For 13 crystals of space group Pm, the formation energy and minimum direct gap were calculated in Quantum ESPRESSO at the PBE level and are listed in the table.

```
crystal       formation energy (eV/atom)  minimum direct gap (eV)
GeSn2N4                           0.2874                    0.258
ZrTi2Pb3O9                       -2.3701                    2.362
Y3Al3In2N8                       -0.9658                    1.356
AlGa5As5P                        -0.3833                    0.549
LiAgCO3                          -1.2628                    2.533
Si2Ge3PbN8                       -0.0897                    1.229
Mg2Al2GaInO8                     -2.4066                    2.776
La2YAlO6                         -3.2654                    3.460
Ti2SnPb3O9                       -1.9997                    2.060
ZrHfTi2Se8                       -1.1093                    0.333
GaIn3P4                          -0.2641                    0.510
ZrHfTi2S8                        -1.3413                    0.630
Mg3Cd5O8                         -1.5843                    0.623
```

There is a general tendency for the formation energy to be lower in crystals where the minimum direct gap is larger. The tendency does not hold for Si2Ge3PbN8 and ZrHfTi2Se8. With a minimum direct gap of 1.229 eV against 0.333 eV, Si2Ge3PbN8 still has a formation energy of -0.0897 eV/atom, which is higher than the -1.1093 eV/atom of ZrHfTi2Se8. Likewise, Y3Al3In2N8 has a larger minimum direct gap than Mg3Cd5O8 (1.356 eV against 0.623 eV) but a formation energy that is higher (-0.9658 eV/atom against -1.5843 eV/atom). The largest minimum direct gap in the table belongs to La2YAlO6 (3.460 eV), the smallest to GeSn2N4 (0.258 eV). The mean minimum direct gap is 2.302 eV for the 6 crystals that contain oxygen and 0.695 eV for all others.

Whether all of these crystals can actually be made is not settled by calculations like these. Some exist only on paper.